### Density, formation energy and mean nearest-neighbour distance of crystals that contain phosphorus

This entry gives density, formation energy and mean nearest-neighbour distance for 7 crystals that contain phosphorus. The values come from SevenNet-l3i5+D3(BJ) calculations in SevenNet 0.13.0. The mean atomic mass is not a calculated result. It follows from the formula.

```
crystal,structure,density (g/cm³),formation energy (eV/atom),mean nearest-neighbour distance (Å),mean atomic mass (u)
Mg2PI,R3m,3.0,-0.740,2.519,52
Mg2PCl,R3m,2.0,-0.905,2.439,29
Mg2PBr,R3m,2.5,-0.825,2.469,40
Al5AsP4,R3m,2.7,-0.563,2.363,33
In5As3P2,R3m,5.2,-0.176,2.588,86
AlGa3As2P2,Cm,4.4,-0.409,2.377,56
Ba2PCl,R-3m,4.1,-1.772,3.216,85
```

Ba2PCl has the largest mean nearest-neighbour distance in the table, 3.216 Å. Al5AsP4 has the smallest mean nearest-neighbour distance, 2.363 Å. A larger mean nearest-neighbour distance mostly goes with a higher mean atomic mass in this table. An example that breaks the trend is Mg2PBr, whose mean nearest-neighbour distance of 2.469 Å is larger than the 2.377 Å of AlGa3As2P2, but whose mean atomic mass of 40 u is lower than the 56 u of AlGa3As2P2. The mean nearest-neighbour distance is almost equal for Al5AsP4 (2.363 Å) and AlGa3As2P2 (2.377 Å). The mean atomic mass is not: 33 u against 56 u.